The elastic constant C33, Young's modulus and elastic constant C44 shown for these 14 crystals of space group P6/mmm come from PET-OMAD-S calculations run in UPET.

| crystal | C33 (GPa) | Young's modulus (GPa) | C44 (GPa) |
|---|---|---|---|
| BaLaAl4 | 33.7 | 62.1 | 29 |
| LaIn3Si2 | 94.7 | 15.8 | 6 |
| YSi2 | 135.7 | 55.5 | 47 |
| SrZn3Cu2 | 139.9 | 91.1 | 43 |
| Sn | 162.8 | 71.4 | 18 |
| WSe3 | 168.7 | 72.0 | 10 |
| WS3 | 209.4 | 98.1 | 17 |
| SrPd5 | 239.8 | 142.5 | 59 |
| ZrBe5 | 260.0 | 228.0 | 146 |
| ZnBe5 | 279.1 | 206.4 | 84 |
| ScNbB4 | 337.8 | 463.7 | 216 |
| NaSb3O9 | 365.9 | 160.1 | 24 |
| TaB2 | 373.2 | 445.3 | 222 |
| WO3 | 567.8 | 275.7 | 57 |

- WO3 has the highest elastic constant C33 in the table (567.8 GPa). The lowest belongs to BaLaAl4 (33.7 GPa).
- The elastic constant C33 and the Young's modulus mostly rise together across the table.
- NaSb3O9 has a higher elastic constant C33 than ZrBe5 (365.9 GPa against 260.0 GPa). Its Young's modulus, at 160.1 GPa, is nevertheless lower than the 228.0 GPa of ZrBe5.
- The elastic constant C33 decreases steadily along WO3 567.8 GPa, WS3 209.4 GPa, WSe3 168.7 GPa, where only one element changes down its group.
- With almost equal elastic constant C33, 365.9 GPa for NaSb3O9 and 373.2 GPa for TaB2, the two differ clearly in Young's modulus: 160.1 GPa against 445.3 GPa.